**Computed Fermi velocity and density for crystals that contain aluminium**

We calculated the Fermi velocity and density of 10 crystals that contain aluminium with BEEF-vdW, using VASP 6.6.1, and collected the results in the table. The formula alone determines the mean atomic mass, so that column is not a result of the calculations.

| crystal | structure | mean atomic mass (u) | mean Fermi velocity (×10⁵ m/s) | density (g/cm³) |
|---|---|---|---|---|
| AlGaIr2 | P4/mmm | 120.3 | 3.390 | 14.186 |
| TiTaAlW | P4mm | 109.9 | 2.804 | 10.976 |
| TiAlWMo | P4mm | 88.7 | 2.792 | 9.255 |
| TiNbAlW | P4mm | 87.9 | 2.664 | 8.785 |
| La2AlSi | Amm2 | 83.2 | 2.436 | 5.051 |
| AlTe | rock salt | 77.3 | 9.431 | 5.014 |
| AlCuPd2 | Heusler | 75.8 | 7.420 | 8.838 |
| TaAl3 | I4/mmm | 65.5 | 3.222 | 6.834 |
| AlGaCo2 | P4/mmm | 53.6 | 2.343 | 7.529 |
| TiAl3 | Cu3Au type | 32.2 | 5.060 | 3.413 |

The highest Fermi velocity in the table belongs to AlTe (9.431 ×10⁵ m/s), the lowest to AlGaCo2 (2.343 ×10⁵ m/s). In this table, density and Fermi velocity show no clear relation. For La2AlSi the density is 5.051 g/cm³ and the Fermi velocity 2.436 ×10⁵ m/s. For AlTe these are 5.014 g/cm³ and 9.431 ×10⁵ m/s: nearly the same density, clearly different Fermi velocity.